The band gap, ionisation energy and electron affinity of 9 films with (0001) faces that contain oxygen were calculated with PBEsol, using GPAW 26.7.0, and are given in the table. All structures had been relaxed with PBE before these calculations.

| crystal | crystal structure | film | band gap (eV) | ionisation energy (eV) | electron affinity (eV) |
|---|---|---|---|---|---|
| SiO2(0001) | P3_121 | 5.5 Å | 3.45 | 8.3 | 4.9 |
| GeO2(0001) | P3_221 | 9.6 Å | 3.45 | 8.3 | 4.8 |
| Si2SO3(0001) | – | 7 Å, S at the surface | 2.76 | 7.1 | 4.4 |
| GaInO3(0001) | R-3 | 4.8 Å | 1.24 | 5.4 | 4.2 |
| Si2SeO3(0001) | – | 7 Å, Se at the surface | 2.30 | 6.4 | 4.1 |
| AlGaO3(0001) | R-3 | 13.4 Å | 3.53 | 6.5 | 3.0 |
| MgGeO3(0001) | R-3 | 9.3 Å | 3.66 | 5.8 | 2.2 |
| Al2O3(0001) | R-3c | 8.7 Å | 4.75 | 6.7 | 1.9 |
| MgSiO3(0001) | R-3 | 9.1 Å | 4.14 | 5.2 | 1.0 |

On the whole, electron affinity follows ionisation energy: the higher the ionisation energy, the larger the electron affinity, with exceptions. Compare Al2O3(0001) and GaInO3(0001). Al2O3(0001) has a higher ionisation energy (6.7 eV vs 5.4 eV), but its electron affinity is smaller: 1.9 eV vs 4.2 eV. The electron affinity of SiO2(0001), 4.9 eV, is the largest in the table. That of MgSiO3(0001), 1.0 eV, is the smallest.